A table of crystals of 5 elements with their transverse speed of sound, mean nearest-neighbour distance and band gap

For 18 crystals of 5 elements, the transverse speed of sound, mean nearest-neighbour distance and band gap given below were calculated with PBEsol using the unnamed plane-wave code.

```
crystal         structure  transverse speed of sound (km/s)  mean nearest-neighbour distance (Å)  band gap (eV)
Li2In4Bi2Se3S          C2                              1.54                               2.5808           0.00
Zn2Hg2TeSe2S         P3m1                              1.63                               2.4898           0.00
Ti2Al2NiCu2Pt       P-4m2                              2.58                               2.5730           0.00
Ba2Na4SrCaBi4        C2/m                              1.81                               3.2080           0.00
Sr3ZrTiRuO9          P3m1                              4.10                               2.1179           0.00
CdCu2PbTeS3            Cm                              1.75                               2.3803           0.00
Al2GaInB2Sb6           C2                              2.43                               2.5109           0.00
AlB2SbAsP              Cm                              3.99                               2.1389           0.17
Ge3Sn3Te3SeS2          Cm                              2.19                               2.7953           0.19
Ge3Sn3Te3Se2S          Cm                              2.17                               2.8053           0.20
Al2B4Sb2AsP3           Cm                              4.20                               2.1171           0.31
Zr3Mn3Ir3SiGe2       Imm2                              2.65                               2.6313           0.40
MgMnCu4Si2S8           Pm                              2.79                               2.2050           0.81
BaSrZrPdO6          F-43m                              3.80                               2.1620           1.28
Y2ScCuAg2O6            C2                              2.52                               2.0148           2.34
RbLiTaNbO6            R3m                              2.73                               1.9973           2.59
Sr6Li2SbAsO12         R-3                              3.21                               2.0901           3.17
Ba4I2BrClF4          I4mm                              1.71                               2.8838           4.26
```

The mean nearest-neighbour distance and the transverse speed of sound tend to move in opposite directions: a larger mean nearest-neighbour distance usually means a lower transverse speed of sound. Ge3Sn3Te3SeS2 and Zn2Hg2TeSe2S go against this tendency: Ge3Sn3Te3SeS2 has the larger mean nearest-neighbour distance (2.7953 Å against 2.4898 Å), yet its transverse speed of sound, 2.19 km/s, is higher than that of Zn2Hg2TeSe2S, 1.63 km/s. Zr3Mn3Ir3SiGe2 and CdCu2PbTeS3 also do not follow the rule. Judged by mean nearest-neighbour distance, Zr3Mn3Ir3SiGe2 ranks above CdCu2PbTeS3 (2.6313 Å against 2.3803 Å), whereas its transverse speed of sound is higher than that of CdCu2PbTeS3, at 2.65 km/s compared with 1.75 km/s.